### Substitution energy and maximum gap near the Fermi level of tellurium-doped crystals that contain sulfur

The table holds the substitution energy and maximum gap near the Fermi level of 7 tellurium-doped crystals that contain sulfur. All values are my own calculations with PBEsol, run in VASP.

| crystal | crystal structure | defect | substitution energy (eV) | max. gap near the Fermi level (eV) |
|---|---|---|---|---|
| Cd4Hg2SeS5 | Cm | Te-doped, cell of 36 atoms | 0.6 | 0.25 |
| ZnCdSeS | P3m1 | Te-doped, cell of 36 atoms | 0.5 | 0.64 |
| Cd3SeS2 | Cm | Te-doped, cell of 36 atoms | 0.5 | 0.72 |
| CdS | wurtzite | Te-doped, cell of 48 atoms | 0.7 | 1.02 |
| BaS2 | C2/c | Te-doped, cell of 24 atoms | 0.8 | 1.23 |
| MgZn2S3 | P3m1 | Te-doped, cell of 48 atoms | 1.9 | 1.72 |
| MgCdS2 | P3m1 | Te-doped, cell of 36 atoms | 1.2 | 1.81 |

- Te-doped MgCdS2 has the largest maximum gap near the Fermi level in the table, 1.81 eV, and Te-doped Cd4Hg2SeS5 the smallest, 0.25 eV.
- There is a tendency for the substitution energy to be higher in crystals whose maximum gap near the Fermi level is larger, but it does not hold for every pair.
- Compare Te-doped Cd3SeS2 with Te-doped Cd4Hg2SeS5: the first has the larger maximum gap near the Fermi level (0.72 eV against 0.25 eV) and still the lower substitution energy (0.5 eV against 0.6 eV).
- The 3 crystals that contain selenium have a mean maximum gap near the Fermi level of 0.54 eV, the others one of 1.45 eV.

All defects here are neutral. Their energies refer to exchanging atoms with the pure elements.